## Crystals of space group Cm and their calculated volume per atom, formation energy and density

Calculated volume per atom, formation energy and density for 12 crystals of space group Cm are given in the table. The calculations used PET-OMat-S as implemented in UPET 0.3.1. Unlike the other columns, the mean atomic mass is taken from the formula rather than from any calculation.

| crystal | volume per atom (Å³) | mean atomic mass (u) | formation energy (eV/atom) | density (g/cm³) |
|---|---|---|---|---|
| SiSn4Pb3 | 37.0 | 140.57 | 0.2040 | 6.32 |
| Al4GaSb5 | 30.2 | 78.65 | -0.1444 | 4.33 |
| In6SbAs2P3 | 24.6 | 87.79 | 0.0049 | 5.93 |
| Sr3Zr3Co2Ni2 | 23.8 | 77.18 | 0.0921 | 5.39 |
| InB4Sb5 | 21.1 | 76.69 | 0.4152 | 6.04 |
| MgMnS2 | 18.1 | 35.84 | -0.8647 | 3.29 |
| Si6Ge2SnC3 | 16.7 | 39.04 | 0.3523 | 3.87 |
| Ta4AsP3 | 16.3 | 111.46 | -0.8187 | 11.34 |
| Hf5P3CN | 15.9 | 101.14 | -1.1668 | 10.58 |
| ScGaIn2N4 | 14.6 | 50.04 | -0.4917 | 5.69 |
| Hf2CN | 12.1 | 95.75 | -1.4723 | 13.12 |
| ScAl4InN6 | 12.0 | 29.31 | -1.2360 | 4.07 |

- The density ranges from 3.29 g/cm³ for MgMnS2 to 13.12 g/cm³ for Hf2CN.
- On the whole, the density follows the mean atomic mass: where the mean atomic mass is higher, the density is usually higher too.
- This does not hold for SiSn4Pb3 and Hf2CN. Although the mean atomic mass of SiSn4Pb3 is higher (140.57 u compared with 95.75 u), its density is lower (6.32 g/cm³ compared with 13.12 g/cm³).
- The comparison is explained by the volumes per atom. Those of SiSn4Pb3 and Hf2CN are 37.0 Å³ and 12.1 Å³, respectively, so the greater room taken by the atoms of SiSn4Pb3 gives it the lower density even though they are heavier, density being mass per atom over volume per atom.
- For the 3 crystals that contain phosphorus, the density averages 9.28 g/cm³. The remaining crystals average 5.79 g/cm³.